## The Poisson's ratio, elastic constant C11, longitudinal speed of sound and elastic constant C44 of crystals of space group P4_2/mmc

Using UPET with PET-OMat-S, the Poisson's ratio, elastic constant C11, longitudinal speed of sound and elastic constant C44 were computed for 7 crystals of space group P4_2/mmc. The table below summarises the results.

\begin{tabular}{lrrrr}
\hline
crystal & Poisson's ratio & C11 (GPa) & longitudinal speed of sound (km/s) & C44 (GPa) \\
\hline
PdO & 0.383 & 212.9 & 5.2 & 34.0 \\
CuO & 0.424 & 206.8 & 5.5 & 12.3 \\
PtS & 0.363 & 168.5 & 4.0 & 31.9 \\
NiS & 0.402 & 166.2 & 5.4 & 11.3 \\
PtSe & 0.382 & 142.3 & 3.7 & 24.6 \\
PdSe & 0.420 & 97.8 & 3.6 & 8.9 \\
SnSe & 0.395 & 36.2 & 2.8 & 4.3 \\
\hline
\end{tabular}

The table showed a tendency for the longitudinal speed of sound to be higher in crystals where the elastic constant C11 was higher. One exception was PdO, whose elastic constant C11 of 212.9 GPa was higher than the 206.8 GPa of CuO, while its longitudinal speed of sound, 5.2 km/s, was lower than that of CuO, 5.5 km/s. The 3 crystals that contain selenium had a mean longitudinal speed of sound of 3.4 km/s, compared with 5.0 km/s for the others.